Calculated densities of states near the Fermi level for crystals that contain selenium

This table covers 14 crystals that contain selenium. Listed are densities of states near the Fermi level, calculated at the rev-vdW-DF2 level with VASP. Geometries come from an earlier relaxation with PBE+D3(BJ). The mean atomic mass column is derived from the formula and was not calculated.

| crystal | structure | mean atomic mass (u) | DOS within 0.2 eV of the Fermi level (states/eV per atom) |
|---|---|---|---|
| CuSe | NiAs type | 71.3 | 0.57 |
| ZrSnSe2S2 | Cm | 72.0 | 0.20 |
| ReMoSe4 | P-6m2 | 99.7 | 0.55 |
| GaTlTeSe | R3m | 120.2 | 0.13 |
| Re2SeS3 | P3m1 | 91.3 | 0.78 |
| Al2TeSe2 | R3m | 67.9 | 0.21 |
| VMoSeS3 | P3m1 | 53.7 | 0.29 |
| TiSe2 | CdI2 type | 68.6 | 0.32 |
| Nb2TeSeS2 | P3m1 | 76.1 | 1.02 |
| Re2TeSeS2 | P3m1 | 107.2 | 0.80 |
| ReWSe4 | P-6m2 | 114.3 | 0.56 |
| ReMoSe4 | Cm | 99.7 | 0.41 |
| VSnSe4 | P-3m1 | 80.9 | 0.45 |
| Cu4Te3Se | P4mm | 89.5 | 0.55 |

Density of states near the Fermi level is highest for Nb2TeSeS2 (1.02 states/eV per atom) and lowest for GaTlTeSe (0.13 states/eV per atom). Knowing mean atomic mass gives no clear indication of density of states near the Fermi level for these crystals. CuSe and ZrSnSe2S2 have nearly the same mean atomic mass, 71.3 u and 72.0 u, but clearly different density of states near the Fermi level: 0.57 states/eV per atom against 0.20 states/eV per atom.